Crystals of space group R32, calculated band gaps

For 10 crystals of space group R32, the band gaps were computed at the PBE level in Quantum ESPRESSO and are listed here. The mean atomic mass needed no calculation beyond the formula.

```json
[
  {"crystal": "LiCuOs2O6", "band gap (eV)": 0.00, "mean atomic mass (u)": 54.69},
  {"crystal": "Ag3Au2Bi", "band gap (eV)": 0.00, "mean atomic mass (u)": 154.42},
  {"crystal": "Ag5Bi", "band gap (eV)": 0.00, "mean atomic mass (u)": 124.72},
  {"crystal": "Ca2Au3Sb3O8", "band gap (eV)": 0.00, "mean atomic mass (u)": 72.77},
  {"crystal": "SrTiAl2O6", "band gap (eV)": 1.88, "mean atomic mass (u)": 28.54},
  {"crystal": "ScInO3", "band gap (eV)": 2.79, "mean atomic mass (u)": 41.55},
  {"crystal": "LuGaO3", "band gap (eV)": 3.09, "mean atomic mass (u)": 58.54},
  {"crystal": "Al3InO6", "band gap (eV)": 3.49, "mean atomic mass (u)": 29.18},
  {"crystal": "ScGaO3", "band gap (eV)": 3.68, "mean atomic mass (u)": 32.54},
  {"crystal": "ScAlO3", "band gap (eV)": 4.39, "mean atomic mass (u)": 23.99}
]
```

Replacing one element by heavier members of its group gave the series ScAlO3 4.39 eV, ScGaO3 3.68 eV, ScInO3 2.79 eV. The band gap decreased at each step. Crystals with a higher mean atomic mass mostly had a smaller band gap, though not in every case.

Comparing LuGaO3 with SrTiAl2O6 gave an exception. LuGaO3 had a higher mean atomic mass, 58.54 u against 28.54 u, and still a band gap that was larger, 3.09 eV against 1.88 eV. For the 3 crystals that contain scandium, the mean band gap came to 3.62 eV, compared with 1.21 eV for the others.